## Crystals of three elements, calculated formation energy, density and volume per atom

The table below lists the formation energy, density and volume per atom of 12 crystals of three elements, calculated with r2SCAN in VASP.

| crystal | structure | formation energy (eV/atom) | density (g/cm³) | volume per atom (Å³) |
|---|---|---|---|---|
| InB4Sb5 | R3m | 0.357 | 5.857 | 21.742 |
| Cu2AgRh | Heusler | 0.121 | 10.394 | 13.495 |
| AgAuBr2 | R-3m | -0.213 | 8.022 | 24.044 |
| Ti2AlCu | P4/mmm | -0.252 | 5.132 | 15.068 |
| Nb6GaGe | Pm-3 | -0.285 | 8.497 | 17.095 |
| Li2MgSn | P6_3/mmc | -0.360 | 2.973 | 21.907 |
| NaPt2S3 | R-3m | -0.740 | 6.856 | 20.559 |
| In2CdS4 | Aem2 | -0.759 | 4.262 | 26.174 |
| SrCaN | P2/c | -0.801 | 2.898 | 27.067 |
| RbTlCl3 | Fm-3m | -1.483 | 3.850 | 34.175 |
| RuWO4 | I4_1md | -1.789 | 8.783 | 10.994 |
| Ta2PdO6 | P-42_1m | -2.409 | 8.621 | 12.077 |

The largest volume per atom in the table belonged to RbTlCl3, at 34.175 Å³, and the smallest to RuWO4, at 10.994 Å³. A higher density mostly went together with a smaller volume per atom. AgAuBr2 and Ti2AlCu went against this trend. AgAuBr2 had the higher density of the two (8.022 g/cm³ against 5.132 g/cm³), yet its volume per atom was larger: 24.044 Å³ against 15.068 Å³. Mean atomic masses were 116.2 u for AgAuBr2 and 46.6 u for Ti2AlCu. Because density is mean atomic mass divided by volume per atom, these heavier atoms made AgAuBr2 the denser crystal despite its larger volume per atom.